We calculated the c-axis product of resistivity and mean free path and density of 19 crystals that contain rhodium with r2SCAN, using the unnamed code. The table shows the results.

| crystal | c-axis product of resistivity and mean free path (×10⁻¹⁶ Ω m²) | density (g/cm³) |
|---|---|---|
| RhRu (WC type) | 5.179 | 12.45 |
| RhRu (P4/nmm) | 5.182 | 12.44 |
| CuRh2 (I4/mmm) | 5.456 | 11.36 |
| PtRhIr2 (P4mm) | 6.688 | 19.73 |
| Cu2PtRh (I4/mmm) | 7.538 | 13.45 |
| Cu2AgRh (P4/mmm) | 7.997 | 10.46 |
| CuRh (P-3m1) | 7.998 | 10.76 |
| Al3NiRh2 (P-3m1) | 9.532 | 7.45 |
| AlRhRuMo (P4mm) | 9.545 | 9.77 |
| TaCo2Rh (P4/mmm) | 10.194 | 13.17 |
| Hf2Al3Rh (R-3m) | 10.335 | 8.99 |
| AgRhRu2 (P3m1) | 11.759 | 11.85 |
| NbAlRhRu (P4mm) | 12.295 | 9.25 |
| TiAl2Rh (P-6m2) | 16.077 | 5.58 |
| BaRh2As2 (I4/mmm) | 16.827 | 7.65 |
| NbAlRhW (P4mm) | 18.248 | 10.88 |
| LaRh2B2C (I4/mmm) | 21.785 | 8.08 |
| TaAl3Rh2 (P4mm) | 23.501 | 8.93 |
| Al3NiRhRu (P4mm) | 27.906 | 7.44 |

Crystals with a higher density mostly have a smaller c-axis product of resistivity and mean free path. NbAlRhW goes against this tendency: its density is higher than that of Al3NiRh2 (10.88 g/cm³ against 7.45 g/cm³), yet its c-axis product of resistivity and mean free path is larger (18.248 ×10⁻¹⁶ Ω m² against 9.532 ×10⁻¹⁶ Ω m²). The tendency also fails for TaCo2Rh and CuRh2. Although TaCo2Rh has the higher density, 13.17 g/cm³ against 11.36 g/cm³ for CuRh2, its c-axis product of resistivity and mean free path of 10.194 ×10⁻¹⁶ Ω m² is larger than that of CuRh2, which is 5.456 ×10⁻¹⁶ Ω m². CuRh and NbAlRhW have nearly the same density (10.76 g/cm³ and 10.88 g/cm³) but clearly different c-axis products of resistivity and mean free path (7.998 ×10⁻¹⁶ Ω m² and 18.248 ×10⁻¹⁶ Ω m²).